Calculated mean nearest-neighbour distance and band gap of films with (010) faces that contain oxygen

Calculations with PBEsol in VASP gave the mean nearest-neighbour distance and band gap shown below for 7 films with (010) faces that contain oxygen.

| crystal | crystal structure | film | mean nearest-neighbour distance (Å) | band gap (eV) |
|---|---|---|---|---|
| HfSiO4(010) | Cmmm | 16.3 Å | 1.848 | 1.35 |
| V2CdO6(010) | C2/m | 3.6 Å | 1.742 | 2.50 |
| HfTiO4(010) | P2_1/m | 3.8 Å | 1.851 | 4.12 |
| Ga2SiGeO7(010) | Cm | 12.4 Å | 1.730 | 2.74 |
| TiTaO4(010) | Cmmm | 13.5 Å | 1.960 | 0.00 |
| TaCrO4(010) | Cmmm | 9.8 Å | 1.937 | 0.00 |
| IrRuO4(010) | Cmmm | 12.6 Å | 1.940 | 0.00 |

With a mean nearest-neighbour distance of 1.848 Å for HfSiO4(010) and 1.851 Å for HfTiO4(010), the two are almost equal in mean nearest-neighbour distance. Their band gap, at 1.35 eV and 4.12 eV, is not. As a rule, the band gap is smaller for the crystals whose mean nearest-neighbour distance is larger. HfTiO4(010) departs from the tendency relative to V2CdO6(010): a larger mean nearest-neighbour distance (1.851 Å against 1.742 Å) with a larger band gap (4.12 eV against 2.50 eV).